Below are the calculated mean nearest-neighbour distance and entropy at 298 K of 7 crystals with the zinc-blende structure. All values come from LDA calculations in Quantum ESPRESSO.

| crystal | mean nearest-neighbour distance (Å) | entropy at 298 K (J/(K·mol of atoms)) |
|---|---|---|
| BN | 1.5507 | 3.2 |
| GeC | 1.9615 | 14.1 |
| ZnS | 2.2924 | 28.6 |
| GaAs | 2.4282 | 32.4 |
| ZnSe | 2.4093 | 35.4 |
| InAs | 2.6111 | 38.5 |
| ZnTe | 2.5973 | 39.9 |

Of the crystals listed, ZnTe has the highest entropy at 298 K (39.9 J/(K·mol of atoms)) and BN the lowest (3.2 J/(K·mol of atoms)). Crystals with a higher entropy at 298 K mostly have a larger mean nearest-neighbour distance as well. The tendency fails for ZnSe and GaAs. Although ZnSe has the higher entropy at 298 K, 35.4 J/(K·mol of atoms) against 32.4 J/(K·mol of atoms), its mean nearest-neighbour distance of 2.4093 Å is smaller than the 2.4282 Å of GaAs. Along ZnS 28.6 J/(K·mol of atoms), ZnSe 35.4 J/(K·mol of atoms), ZnTe 39.9 J/(K·mol of atoms), where a single element moves down its group, the entropy at 298 K grows at each step.